The table below lists the minimum direct gap, electron affinity and ionisation energy of 10 films that contain silicon, calculated with PBEsol in SIESTA. The crystal structures had been relaxed beforehand with PBE, a different method from the one used here.

| crystal | crystal structure | film | minimum direct gap (eV) | electron affinity (eV) | ionisation energy (eV) |
|---|---|---|---|---|---|
| SiSnC2(11-20) | P3m1 | 8.4 Å | 0.27 | 4.501 | 4.8 |
| Si2C(100) | Imm2 | 9.7 Å | 0.69 | 4.798 | 5.3 |
| Si2GeSn(11-20) | R3m | 6.2 Å, H-capped | 1.42 | 3.312 | 4.7 |
| Si2Ge(11-20) | P3m1 | 5.9 Å, H-capped | 1.48 | 3.244 | 4.7 |
| MgSiP2(010) | Pna2_1 | 12.1 Å | 1.76 | 3.818 | 5.5 |
| HfSiO4(010) | Cmmm | 6.6 Å | 1.95 | 5.347 | 7.3 |
| SiO2(100) | Pna2_1 | 10.3 Å | 2.22 | 4.832 | 7.0 |
| Si2N2O(010) | Cmc2_1 | 5.5 Å | 2.69 | 3.838 | 6.4 |
| MgSiO3(11-20) | R3c | 7.3 Å | 3.52 | 3.158 | 6.6 |
| SiGeO4(100) | P2_1 | 4.4 Å | 4.04 | 4.366 | 8.3 |

Of all entries, SiGeO4(100) has the largest minimum direct gap, at 4.04 eV, while SiSnC2(11-20) has the smallest minimum direct gap, at 0.27 eV. Where a crystal has a larger minimum direct gap than another, its ionisation energy is in most cases higher as well. An exception is found for Si2Ge(11-20) and Si2C(100): Si2Ge(11-20) has the larger minimum direct gap of the two (1.48 eV against 0.69 eV), yet its ionisation energy is lower (4.7 eV against 5.3 eV). Likewise, for Si2N2O(010) and HfSiO4(010) the minimum direct gap is larger for Si2N2O(010) (2.69 eV against 1.95 eV), while the ionisation energy of Si2N2O(010) is lower (6.4 eV against 7.3 eV). Averaged over the 5 crystals that contain oxygen, the minimum direct gap comes to 2.88 eV, while the other crystals give a mean of 1.12 eV.